Table of electron affinity and band gap for films that contain tin

This table holds calculated electron affinity and band gap for 8 films that contain tin. The method is HSE06@PBE, the program GPAW. The structures were relaxed beforehand with PBE.

| crystal | crystal structure | film | electron affinity (eV) | band gap (eV) |
|---|---|---|---|---|
| SnO2(100) | rutile | 14.5 Å | 6.7 | 2.710 |
| CdSnO3(100) | C2/m | 17.4 Å | 6.1 | 2.065 |
| HfSnO4(100) | Cmmm | 10.3 Å | 5.9 | 2.659 |
| ZnSn2O5(001) | Cmcm | 10.4 Å | 5.8 | 2.213 |
| BaAg2SnSe4(010) | I222 | 7.7 Å | 3.9 | 2.436 |
| SnPbSeS(11-20) | R3m | 10.7 Å | 3.8 | 0.961 |
| SnPbTeS(11-20) | R3m | 4.4 Å | 3.3 | 1.763 |
| SiSn(110) | zinc blende | 8.6 Å, H-capped | 3.2 | 1.758 |

A larger electron affinity tends to go with a larger band gap. Compare CdSnO3(100) with BaAg2SnSe4(010): electron affinity 6.1 eV against 3.9 eV, band gap 2.065 eV against 2.436 eV. The electron affinity of CdSnO3(100) is larger, and still its band gap is smaller.

The band gap ranges from 0.961 eV for SnPbSeS(11-20) to 2.710 eV for SnO2(100). The 4 crystals that contain oxygen have a mean band gap of 2.412 eV, the others one of 1.730 eV.